Below are volume per atom and density for 13 crystals with the rock-salt structure. The values were computed with LDA, using the unnamed code. Mean atomic masses are taken from the formulas, not from the calculations.

```
crystal	volume per atom (Å³)	density (g/cm³)	mean atomic mass (u)
CoO	8.47	7.3	37
WC	10.10	16.1	98
TaN	10.27	15.8	97
LuN	12.61	12.4	94
CaO	13.04	3.6	28
ZrB	14.09	6.0	51
CdS	19.03	6.3	72
YS	19.87	5.1	60
BaO	20.05	6.3	77
CaS	21.53	2.8	36
SnAs	22.81	7.0	97
CaSe	24.27	4.1	60
InTe	28.39	7.1	121
```

As a tendency, mean atomic mass is higher in crystals whose density is higher. CoO and CdS depart from this. The density of CoO is higher (7.3 g/cm³ against 6.3 g/cm³), but its mean atomic mass is lower (37 u against 72 u). Although the atoms of CdS are heavier on average, it is the less dense of the two. The reason is its larger volume per atom: 19.03 Å³, compared with 8.47 Å³ for CoO. The same departure occurs for TaN relative to InTe: with density at 15.8 g/cm³ against 7.1 g/cm³, the mean atomic mass of TaN is lower, at 97 u against 121 u. Larger volume per atom makes InTe less dense than TaN: 28.39 Å³ against 10.27 Å³. This outweighs the heavier atoms of InTe, since density is mean atomic mass over volume per atom. Density: maximum 16.1 g/cm³ (WC), minimum 2.8 g/cm³ (CaS). Density shows no steady trend down the group in the series CaO 3.6 g/cm³, CaS 2.8 g/cm³, CaSe 4.1 g/cm³. Mean density: 3.5 g/cm³ for the 3 crystals that contain calcium, 8.9 g/cm³ for the rest.